# Calculated minimum direct gap and effective electron mass for crystals of three elements

Calculations with PBE+U in Quantum ESPRESSO provide the minimum direct gap and effective electron mass of 10 crystals of three elements, which are given in the table below.

<table>
<tr><th>crystal</th><th>minimum direct gap (eV)</th><th>electron mass (mₑ)</th></tr>
<tr><td>ZnBeS2 (R3m)</td><td>3.19</td><td>0.4</td></tr>
<tr><td>TiSiO4 (F-43m)</td><td>4.42</td><td>4.4</td></tr>
<tr><td>ScCuS2 (P3m1)</td><td>1.89</td><td>0.9</td></tr>
<tr><td>Ti2N2O (Cmc2_1)</td><td>2.33</td><td>1.0</td></tr>
<tr><td>SnSiO4 (F-43m)</td><td>2.80</td><td>0.5</td></tr>
<tr><td>ZnHgS2 (P3m1)</td><td>0.36</td><td>0.1</td></tr>
<tr><td>ZrGeO4 (P-4m2)</td><td>1.02</td><td>0.3</td></tr>
<tr><td>HfGeO4 (Cmmm)</td><td>1.54</td><td>0.3</td></tr>
<tr><td>ZrGeO4 (Cmmm)</td><td>1.33</td><td>0.4</td></tr>
<tr><td>SrTiO3 (cubic perovskite)</td><td>2.62</td><td>0.7</td></tr>
</table>

- As the minimum direct gap increases, the effective electron mass mostly increases too.
- Compare ZnBeS2 with ScCuS2. The minimum direct gap is larger for ZnBeS2 (3.19 eV, against 1.89 eV), while the effective electron mass of ZnBeS2 is smaller (0.4 mₑ, against 0.9 mₑ).
- Likewise, SnSiO4 has a larger minimum direct gap than Ti2N2O, 2.80 eV as opposed to 2.33 eV, but its effective electron mass of 0.5 mₑ is smaller than that of Ti2N2O, which is 1.0 mₑ.
- The largest effective electron mass is found for TiSiO4 and the smallest for ZnHgS2.
- Averaged over the 3 crystals that contain titanium, the effective electron mass is 2.0 mₑ. For the remaining crystals the mean is 0.4 mₑ.